For 9 crystals of space group P4/mmm I ran HSE03 calculations in VASP 6.6.1 to get the net spin moments per atom. The values are in the table. I used structures relaxed beforehand with PBEsol. Unlike the other columns, the mean atomic mass is not computed but read off the formula.

| crystal | mean atomic mass (u) | net moment per atom (μB) |
|---|---|---|
| Mn6ZnAgC2 | 52.7 | 2.1 |
| FePt | 125.5 | 1.8 |
| FeNi | 57.3 | 1.8 |
| FeCu | 59.7 | 1.5 |
| BaFe2PbO6 | 55.2 | 0.8 |
| NbFeSn2O6 | 48.2 | 0.5 |
| La2NiSnO6 | 55.1 | 0.2 |
| Y2NiSnO6 | 45.1 | 0.2 |
| Ba2TaRuO6 | 65.3 | 0.1 |

There is no clear trend linking the net spin moment per atom to the mean atomic mass across these rows. Averaged over the 5 crystals that contain oxygen, the net spin moment per atom is 0.4 μB. For the rest it is 1.8 μB. Mn6ZnAgC2 has the largest net spin moment per atom in the table (2.1 μB), and Ba2TaRuO6 has the smallest net spin moment per atom (0.1 μB).

Some of these crystals exist only on paper, and nothing in these calculations tells me whether they can be made.